Minimum optical phonon frequency, maximum zone-centre phonon frequency without LO shift and volume per atom of crystals that contain oxygen

The table lists the minimum optical phonon frequency, maximum zone-centre phonon frequency without LO shift and volume per atom of 10 crystals that contain oxygen. All values were calculated with PBEsol in the unnamed code.

| crystal | min. optical phonon at Γ (cm⁻¹) | max. phonon at Γ, no LO shift (cm⁻¹) | volume per atom (Å³) |
|---|---|---|---|
| Ba2LaRuO6 (R-3) | 41.6 | 729 | 15.3 |
| ZrHf3O8 (Amm2) | 82.5 | 674 | 11.0 |
| SiO2 (P3_221) | 119.4 | 1134 | 12.8 |
| BaNbO3 (cubic perovskite) | 129.3 | 540 | 13.5 |
| SiO2 (C222_1) | 41.1 | 1234 | 15.3 |
| SiPbO4 (F-43m) | −163.8 | 1026 | 24.2 |
| Li2O (antifluorite) | 443.5 | 535 | 8.0 |
| ZrSnPb2O6 (Pmm2) | −80.1 | 752 | 14.1 |
| Cu2O (antifluorite) | −324.4 | 101 | 10.8 |
| AmO2 (fluorite) | 336.3 | 436 | 12.6 |

SiPbO4 has the largest volume per atom in the table, 24.2 Å³. The smallest volume per atom belongs to Li2O, with 8.0 Å³. Crystals with a higher maximum zone-centre phonon frequency without LO shift mostly have a larger volume per atom as well. SiO2 (P3_221) has a higher maximum zone-centre phonon frequency without LO shift than Ba2LaRuO6 (1134 cm⁻¹ against 729 cm⁻¹). Yet its volume per atom is smaller: 12.8 Å³ against 15.3 Å³. Split the table in two. The 3 crystals that contain silicon have a mean volume per atom of 17.4 Å³. The rest have 12.2 Å³.

Look at the signs in the table. A negative frequency here is really an imaginary one. An imaginary frequency means that the structure is not stable in this form.